The minimum direct gaps of crystals of four elements from calculation

Calculations with VASP 6.6.1 at the PBE0 level supply the minimum direct gaps of the 11 crystals of four elements assembled in the table. The crystal structures used here had previously been relaxed with PBE. Only the mean atomic mass is independent of the calculations, being determined by the formula alone.

```
crystal      structure  mean atomic mass (u)  minimum direct gap (eV)
LaScAl2O6        P-3m1                    33                    6.139
Sr2TiSnO6        Fm-3m                    44                    5.458
ScAl2BN4            Pm                    21                    5.078
Ba2HfTiO6         P4mm                    60                    4.719
Ti2GePbO6         I4mm                    47                    4.686
TaNbAg2O6           R3                    59                    4.180
InAgSeS     I2_12_12_1                    83                    1.799
TaPb2SbS6         C2/m                    91                    1.575
Cs2Cu2IBr5        Fmm2                    92                    1.087
GaInAsP           P3m1                    73                    1.049
In6SbAs2P3        P3m1                    88                    0.629
```

In6SbAs2P3 has the smallest minimum direct gap in the table, 0.629 eV, whereas that of LaScAl2O6, 6.139 eV, is the largest. On the whole, the minimum direct gap and the mean atomic mass move in opposite directions: where the minimum direct gap is larger, the mean atomic mass is usually lower. A counterexample is provided by TaPb2SbS6, whose minimum direct gap is larger than that of GaInAsP (1.575 eV against 1.049 eV) while its mean atomic mass is higher (91 u against 73 u). Averaged over the 5 crystals that contain oxygen, the minimum direct gap is 5.036 eV, while the other crystals average 1.869 eV.